### Values of maximum zone-centre phonon frequency without LO shift and volume per atom obtained for crystals of three elements

Using the unnamed code with PBEsol, the maximum zone-centre phonon frequency without LO shift and volume per atom were computed for 10 crystals of three elements. The table below summarises the results.

\begin{tabular}{lrr}
\hline
crystal & max. phonon at Γ, no LO shift (cm⁻¹) & volume per atom (Å³) \\
\hline
MgHg4Te5 (I-4m2) & 256.9 & 34.286 \\
NaInTe2 (I4/mcm) & 187.7 & 30.076 \\
Ca3SnSe4 (Pmmm) & 216.5 & 25.807 \\
LiMgSb (P4/nmm) & 360.2 & 21.123 \\
LiSc2Ir (Heusler) & 401.1 & 16.878 \\
Ga3AsN2 (Cmc2\_1) & 597.5 & 14.317 \\
Fe2PtRu (P4/mmm) & 222.7 & 12.912 \\
HfTiO4 (I-4m2) & 674.5 & 12.620 \\
Zr3CN2 (Immm) & 581.5 & 12.114 \\
ZrTa6C7 (R-3m) & 689.3 & 11.160 \\
\hline
\end{tabular}

A lower maximum zone-centre phonon frequency without LO shift was usually found in the crystals whose volume per atom was larger. Compared with Ca3SnSe4, MgHg4Te5 had a larger volume per atom, 34.286 Å³ against 25.807 Å³, and yet a higher maximum zone-centre phonon frequency without LO shift, 256.9 cm⁻¹ against 216.5 cm⁻¹, contrary to the tendency. Of the crystals in the table, MgHg4Te5 had the largest volume per atom, at 34.286 Å³, and ZrTa6C7 the smallest, at 11.160 Å³.